### Calculated densities of states near the Fermi level of crystals of space group P-6m2

The table below lists the densities of states near the Fermi level of 6 crystals of space group P-6m2, which we calculate with TPSS in Quantum ESPRESSO 7.5. The crystal structures used here are relaxed beforehand with r2SCAN. The formula gives the mean atomic mass, so no calculation enters it.

| crystal | DOS within 0.2 eV of the Fermi level (states/eV per atom) | mean atomic mass (u) |
|---|---|---|
| Ca7La | 1.52 | 52 |
| TiTaSi2 | 0.42 | 71 |
| TaNb2CN2 | 0.41 | 68 |
| Nb2MoCN2 | 0.31 | 54 |
| Ta4WN5 | 0.25 | 98 |
| Ta4NbN5 | 0.04 | 89 |

At the top of the range for density of states near the Fermi level stands Ca7La with 1.52 states/eV per atom. At the bottom stands Ta4NbN5 with 0.04 states/eV per atom. In most cases, a higher mean atomic mass goes together with a lower density of states near the Fermi level. Compare TiTaSi2 with Nb2MoCN2: TiTaSi2 has the higher mean atomic mass, 71 u against 54 u, while its density of states near the Fermi level of 0.42 states/eV per atom is higher than the 0.31 states/eV per atom of Nb2MoCN2. The 3 crystals that contain niobium have a mean density of states near the Fermi level of 0.25 states/eV per atom, the others one of 0.73 states/eV per atom.